Crystals of space group P-3m1, calculated volume per atom, formation energy and density

VASP calculations with r2SCAN give the volume per atom, formation energy and density listed here for 10 crystals of space group P-3m1. The atomic mass column is taken from the chemical formula alone.

```
crystal,volume per atom (Å³),mean atomic mass (u),formation energy (eV/atom),density (g/cm³)
Sc2AlN3,10.39,26.5,-1.90,4.2
ZrMo3N4,10.52,54.4,-0.74,8.6
HfTaN2,11.33,96.9,-1.28,14.2
Fe3Co2Pt,12.42,80.1,-0.20,10.7
Ca2SiO4,13.01,24.6,-3.23,3.1
K3MgCd2F9,15.31,35.8,-2.99,3.9
LiLaCu2P2,16.17,55.8,-0.93,5.7
Cs3Cd2PbF9,19.43,66.8,-2.73,5.7
SrCd2As2,25.96,92.5,-0.78,5.9
K2PtSi2,37.26,65.9,-0.07,2.9
```

Of all crystals here, HfTaN2 has the highest density and K2PtSi2 the lowest. Where the mean atomic mass is higher, the density is usually higher too. Compare K2PtSi2 and Sc2AlN3: the mean atomic mass is higher for K2PtSi2 (65.9 u, against 26.5 u), but the density is lower (2.9 g/cm³, against 4.2 g/cm³). K2PtSi2 has the heavier atoms, yet it is the less dense of the two. Its atoms take up more room, 37.26 Å³ per atom against 10.39 Å³ for Sc2AlN3, and this accounts for the difference. A further exception: Cs3Cd2PbF9 has a higher mean atomic mass than ZrMo3N4, 66.8 u against 54.4 u, but its density is lower, 5.7 g/cm³ against 8.6 g/cm³. Cs3Cd2PbF9 is less dense than ZrMo3N4 because its atoms take up more room (19.43 Å³ against 10.52 Å³ per atom). This more than offsets their greater mass. The 3 crystals that contain nitrogen have a mean density of 9.0 g/cm³, the others one of 5.4 g/cm³.